For 12 crystals that contain sulfur we calculated the band gap and density with r2SCAN+rVV10 in the unnamed code, and the results are in the table below. The mean atomic mass is simply derived from the formula, so it does not depend on the calculations.

```
crystal              band gap (eV)  density (g/cm³)  mean atomic mass (u)
Nb2WMoSe6S2 (Pm)             0.000            6.673                 83.63
NbW2MoSe4S4 (P-6m2)          0.000            7.038                 83.39
Fe2SeS (P-6m2)               0.000            7.053                 55.68
Sb4Te4SeS (Pm)               0.358            5.942                110.85
ZrSnS4 (P-3m1)               1.231            4.085                 56.36
AgBP2S6 (C2)                 1.309            2.995                 37.30
InS (Pnnm)                   1.405            5.157                 73.44
MgPbSeS (R3m)                1.988            5.239                 85.63
GaAg2BS4 (I-4)               2.135            4.755                 53.06
Be4S3O (P-43m)               2.910            2.528                 18.53
Mg2AlAgS4 (I-42m)            2.933            2.975                 38.96
CS2 (rutile)                 3.109            1.595                 25.38
```

On the whole, the band gap and the density move in opposite directions: a larger band gap tends to come with a lower density. The trend breaks for MgPbSeS and ZrSnS4. MgPbSeS has a band gap of 1.988 eV and ZrSnS4 one of 1.231 eV, yet the density is 5.239 g/cm³ for MgPbSeS and 4.085 g/cm³ for ZrSnS4, so higher for MgPbSeS. Averaged over the 5 crystals that contain selenium, the band gap is 0.469 eV. For the rest it is 2.147 eV.

A word of caution: some of these crystals exist only on paper, and calculations of this kind can't tell us which ones can be made.